# Point defects in crystals that contain oxygen: calculated maximum atomic orbital moment and maximum atomic spin moment

We calculated the maximum atomic orbital moment and maximum atomic spin moment of 12 point defects in crystals that contain oxygen with PBEsol+SOC as implemented in VASP, and the table that follows reports the values obtained. Before these calculations, the crystal structures had been relaxed with r2SCAN.

```
crystal,crystal structure,defect,max. orbital moment of an atom (μB),max. spin moment of an atom (μB)
MgNiO3,R-3,"Ni vacancy, cell of 39 atoms",0.009,0.5
In2O3,R-3c,"As-doped, cell of 40 atoms",0.016,0.3
YVO4,I4_1/a,"Ti-doped, cell of 24 atoms",0.001,0.1
CaRu2O6,P-31m,"O vacancy, cell of 26 atoms",0.013,0.5
TiZnO3,R-3,"In-doped, cell of 40 atoms",0.003,0.3
SiO2,P4_12_12,"Pd-doped, cell of 24 atoms",0.144,0.7
Al2O3,R-3c,"Au-doped, cell of 40 atoms",0.277,0.8
Li2O,Pnma,12.5% P,0.003,0.3
LiNbO3,R3c,"Pd-doped, cell of 70 atoms",0.275,0.7
Li6PBrO5,F-43m,"P vacancy, cell of 51 atoms",0.019,1.0
Si2N2O,Cmc2_1,"V-doped, cell of 40 atoms",0.017,0.9
YAlO3,Pnma,"Ge-doped, cell of 40 atoms",0.000,0.4
```

- The calculated maximum atomic spin moment reaches its largest value for the P vacancy in Li6PBrO5, namely 1.0 μB, and its smallest for Ti-doped YVO4, namely 0.1 μB.
- As a rule, though not without exceptions, the crystals with a larger maximum atomic spin moment are also those with a larger maximum atomic orbital moment.
- Not all crystals follow the trend, as V-doped Si2N2O and Pd-doped LiNbO3 show. The maximum atomic spin moment is larger for V-doped Si2N2O (0.9 μB versus 0.7 μB), but the maximum atomic orbital moment of V-doped Si2N2O, 0.017 μB, is smaller than that of Pd-doped LiNbO3, 0.275 μB.
- A second departure from this tendency appears for the Ni vacancy in MgNiO3 and As-doped In2O3: although the Ni vacancy in MgNiO3 has the larger maximum atomic spin moment (0.5 μB against 0.3 μB), its maximum atomic orbital moment of 0.009 μB is smaller than the 0.016 μB found for As-doped In2O3.